# Computed values of density, formation energy and mean nearest-neighbour distance: crystals of space group P3m1

Calculations with r2SCAN+D3(BJ) in VASP gave the density, formation energy and mean nearest-neighbour distance shown here for 17 crystals of space group P3m1. The mean atomic mass follows directly from the formula of each crystal and is not a result of the calculations.

```
crystal      mean atomic mass (u)  density (g/cm³)  formation energy (eV/atom)  mean nearest-neighbour distance (Å)
BiTeI                      154.49              6.6                       −0.53                                3.119
GaBi5Te5Se4                137.90              7.4                       −0.31                                2.945
Pt4Te5S3                   126.21              9.4                       −0.41                                2.551
Hf4Te3Se3S2                116.48              7.4                       −1.41                                2.691
GaBiTeSe2                  112.85              6.9                       −0.34                                2.800
Ta2MoSe4S2                  93.09              7.3                       −0.91                                2.531
W2SeS3                      90.47              8.1                       −0.88                                2.427
WSnSe2S2                    87.44              6.8                       −0.37                                2.559
ZrPtSe2S2                   84.73              6.4                       −1.09                                2.521
Ga8Te4Se3S                  83.57              5.2                       −0.52                                2.488
GeSn2C                      80.52              6.1                        0.64                                2.320
SnPBr                       76.53              4.7                       −0.28                                2.681
Nb2W2SeS7                   71.41              6.3                       −1.06                                2.447
Ga3In5S8                    64.98              4.4                       −0.74                                2.452
ZnGeN2                      41.51              6.0                       −0.19                                1.876
Si4PbC5                     37.96              5.4                        0.17                                1.896
AlSiPS                      29.53              2.3                       −0.62                                2.280
```

Crystals with a higher mean atomic mass tend to have a higher density. Against the trend, BiTeI, although its mean atomic mass (154.49 u) is higher than that of W2SeS3 (90.47 u), has a density of 6.6 g/cm³, which is lower than the 8.1 g/cm³ of W2SeS3.

BiTeI is less dense than W2SeS3 although its atoms are heavier. The reason is the volume per atom: 38.60 Å³ for BiTeI against 18.57 Å³ for W2SeS3. AlSiPS has the lowest density in the table, at 2.3 g/cm³. The highest density, 9.4 g/cm³, is found for Pt4Te5S3. The calculations say nothing about whether all of these crystals can be prepared. Some are purely hypothetical.